Results for crystals that contain indium: Debye temperature and longitudinal speed of sound

The table below lists the Debye temperature and longitudinal speed of sound of 9 crystals that contain indium. All values were calculated with PET-OMAD-S in UPET.

```
crystal       structure  elastic Debye temperature (K)  longitudinal speed of sound (km/s)
In2CdTe4            I-4                            155                                2.70
K2AlInTe4         I-42m                            168                                2.75
Ga2In5Sb7           R3m                            201                                3.54
InPt2       cubic Laves                            193                                3.65
GaInSbP3           P3m1                            206                                3.98
AlIn2Sb2P          P3m1                            237                                4.07
Al3In3As5P           Cm                            289                                4.70
InCuO2         P6_3/mmc                            312                                5.22
YInN2            P2_1/m                            511                                6.41
```

The two ends of the longitudinal speed of sound column are YInN2, whose value of 6.41 km/s is the highest, and In2CdTe4, whose value of 2.70 km/s is the lowest. As a general tendency, the Debye temperature and the longitudinal speed of sound rise together: crystals whose Debye temperature is higher usually have a higher longitudinal speed of sound. This does not hold for Ga2In5Sb7 and InPt2. Although Ga2In5Sb7 has the higher Debye temperature of the two (201 K against 193 K), its longitudinal speed of sound is lower, at 3.54 km/s against 3.65 km/s.